Here we compare 14 phosphorus-doped crystals. For each one the table gives the distance to the site's neighbours and substitution energy. The values come from MACE-MPA-0 calculations in MACE.

| crystal | crystal structure | defect | mean distance to neighbours (Å) | substitution energy (eV) |
|---|---|---|---|---|
| Ca2Ta2O7 | Fd-3m | P-doped, cell of 44 atoms | 2.3304 | 7.714 |
| LaScTa2O8 | Cm | P-doped, cell of 24 atoms | 2.4640 | 6.504 |
| SrNb2PbO6 | P4/mmm | P-doped, cell of 30 atoms | 2.3145 | 3.599 |
| MnCd2S3 | P3m1 | P-doped, cell of 24 atoms | 2.4714 | 1.641 |
| ZnS | R3m | P-doped, cell of 40 atoms | 2.2925 | 1.615 |
| NbSeS | – | P-doped, sheet, cell of 36 atoms | 2.5552 | 1.531 |
| Si4SnC5 | P3m1 | P-doped, cell of 30 atoms | 2.2038 | 1.486 |
| SiC | P6_3mc | P-doped, +1.2% biaxial strain in the (0001) plane, cell of 32 atoms | 1.8540 | 1.292 |
| Al2SeS | – | P-doped, sheet, cell of 36 atoms | 2.2881 | 1.279 |
| Ti2C | I4_1/amd | P-doped, cell of 24 atoms | 2.3127 | 0.701 |
| GeSn | P-3m1 | P-doped, cell of 36 atoms | 2.5587 | 0.305 |
| Si3Sn | P-3m1 | P-doped, cell of 32 atoms | 2.4174 | 0.118 |
| Si3Ge | P-4m2 | P-doped, cell of 32 atoms | 2.3495 | -0.125 |
| Al3InSb4 | P-43m | P-doped, cell of 32 atoms | 2.4732 | -0.450 |

Compare the distance to the site's neighbours with the substitution energy. No clear trend links them in this set. The distance to the site's neighbours of P-doped LaScTa2O8 is 2.4640 Å. The distance to the site's neighbours of P-doped MnCd2S3 is 2.4714 Å, nearly the same. Yet the substitution energy is 6.504 eV for P-doped LaScTa2O8 and 1.641 eV for P-doped MnCd2S3. Group the crystals. Those that contain carbon (3 of them) average 2.1235 Å in distance to the site's neighbours. The remaining ones average 2.4104 Å. We treat the defects as neutral. The energies refer to atoms exchanged with the pure elements.